The following table contains calculated values: the density of states near the Fermi level, degree of spin polarisation near the Fermi level and maximum atomic spin moment of 11 crystals of space group P-6m2, obtained with r2SCAN in the unnamed code. The calculations use structures that had previously been relaxed with PBEsol. Of the quantities listed, only the mean atomic mass is obtained from the formula rather than from the calculations.

```
crystal     DOS within 0.2 eV of the Fermi level (states/eV per atom)  degree of spin polarisation (%)  max. spin moment of an atom (μB)  mean atomic mass (u)
Co2Pt2SiGe                                                      0.321                             19.8                              1.60                   101
Co2Pd2SiGe                                                      0.367                             28.4                              1.58                    72
Co2Ni2SiGe                                                      0.463                             24.7                              1.29                    56
Mn2CoIrGe2                                                      0.513                             26.0                              3.51                    84
GaFe6Sn                                                         0.531                             28.7                              2.59                    65
Na2VCS                                                          0.553                             35.6                              1.03                    28
Rb2VCS                                                          0.584                             56.4                              1.23                    53
Ti2Co2SiGe                                                      0.674                              0.9                              1.89                    52
FeCo5                                                           0.820                             69.8                              2.75                    58
FeCo3                                                           0.890                             71.4                              2.74                    58
FeCo2                                                           0.991                             74.5                              2.68                    58
```

A tendency can be seen in the table: a higher degree of spin polarisation near the Fermi level mostly comes with a higher density of states near the Fermi level. An exception is Co2Pd2SiGe. Its degree of spin polarisation near the Fermi level of 28.4 % exceeds the 0.9 % of Ti2Co2SiGe, but its density of states near the Fermi level, 0.367 states/eV per atom, is lower than that of Ti2Co2SiGe, 0.674 states/eV per atom. The degree of spin polarisation near the Fermi level is highest for FeCo2, at 74.5 %, and lowest for Ti2Co2SiGe, at 0.9 %. Averaged over the 5 crystals that contain germanium, the degree of spin polarisation near the Fermi level is 20.0 %. For the remaining crystals the mean is 56.1 %.